**Films with (101) faces: ionisation energy, surface energy, electron affinity and mean nearest-neighbour distance from calculations**

Each row is one of 11 films with (101) faces, and the columns give the ionisation energy, surface energy, electron affinity and mean nearest-neighbour distance. The numbers are calculated, using r2SCAN as implemented in the unnamed code.

```
crystal,crystal structure,film,ionisation energy (eV),surface energy (J/m²),electron affinity (eV),mean nearest-neighbour distance (Å)
Ba3Lu2O6(101),I4/mmm,4.2 Å,4.18,0.7,1.228,2.23
BeO(101),P4_2/mnm,9.3 Å,7.49,1.8,1.259,1.56
GdNbO4(101),I4_1/a,9.4 Å,5.65,1.2,1.579,1.94
LaNbO4(101),I4_1/a,4.9 Å,7.04,0.9,2.141,1.92
SiO2(101),P4_12_12,4.1 Å,8.66,0.6,2.256,1.63
CaMoO4(101),I4_1/a,14.2 Å,6.40,0.7,2.448,1.87
SrAlGaS4(101),P4/nbm,9.2 Å,6.26,0.7,3.248,2.31
Bi2TeO2(101),I4/mmm,11.4 Å,4.13,0.4,3.266,2.39
BiVO4(101),I4_1/a,14.0 Å,6.29,0.4,3.595,1.80
HfSnO4(101),I4_1/amd,9.7 Å,6.64,1.2,4.020,1.95
MgTaNbO6(101),P-42_1m,8.4 Å,8.10,1.3,4.836,1.90
```

In general, a larger mean nearest-neighbour distance comes with a lower ionisation energy in this table, with some exceptions. LaNbO4(101) and BiVO4(101) go against the trend. LaNbO4(101) has the larger mean nearest-neighbour distance of the two (1.92 Å versus 1.80 Å), but its ionisation energy of 7.04 eV is higher than the 6.29 eV we get for BiVO4(101). The ionisation energy spans from 4.13 eV for Bi2TeO2(101) up to 8.66 eV for SiO2(101).